For 13 crystals of space group P6_3mc, effective hole mass, lattice parameter a, elastic constant C12 and elastic constant C13 were calculated with PBE+D3(BJ) using VASP 6.6.1 and are tabulated below.

| crystal | hole mass (mₑ) | a (Å) | C12 (GPa) | C13 (GPa) |
|---|---|---|---|---|
| SnO2 | 1.570 | 3.2317 | 91.04 | 26.9 |
| LaTeCl | 1.552 | 4.7498 | 31.97 | 34.6 |
| MoTeSe | 1.085 | 3.3860 | 34.42 | 15.6 |
| YTeCl | 0.834 | 4.2336 | 20.66 | 22.4 |
| MoSeS | 0.795 | 3.2116 | 47.32 | 12.5 |
| WSeS | 0.714 | 3.2157 | 44.18 | 12.2 |
| Al2SeS | 0.516 | 3.6361 | 27.06 | 9.7 |
| Ga2SeS | 0.320 | 3.6797 | 25.00 | 9.5 |
| GaInS2 | 0.309 | 3.7213 | 26.22 | 11.3 |
| GaSe | 0.208 | 3.7717 | 24.51 | 11.0 |
| In2SeS | 0.202 | 3.9549 | 22.11 | 12.9 |
| Ga2TeSe | 0.150 | 3.9339 | 20.56 | 11.2 |
| GaInSe2 | 0.137 | 3.8921 | 22.07 | 11.1 |

Crystals with a higher elastic constant C13 mostly have a larger effective hole mass. The trend does not hold for In2SeS and Al2SeS. In2SeS has the higher elastic constant C13, 12.9 GPa against 9.7 GPa, but its effective hole mass is smaller, 0.202 mₑ against 0.516 mₑ. Ga2TeSe and Ga2SeS also depart from the tendency: the elastic constant C13 of Ga2TeSe is higher (11.2 GPa against 9.5 GPa), but its effective hole mass is smaller (0.150 mₑ against 0.320 mₑ). The 9 crystals that contain selenium have a mean elastic constant C13 of 11.7 GPa, the others one of 23.8 GPa.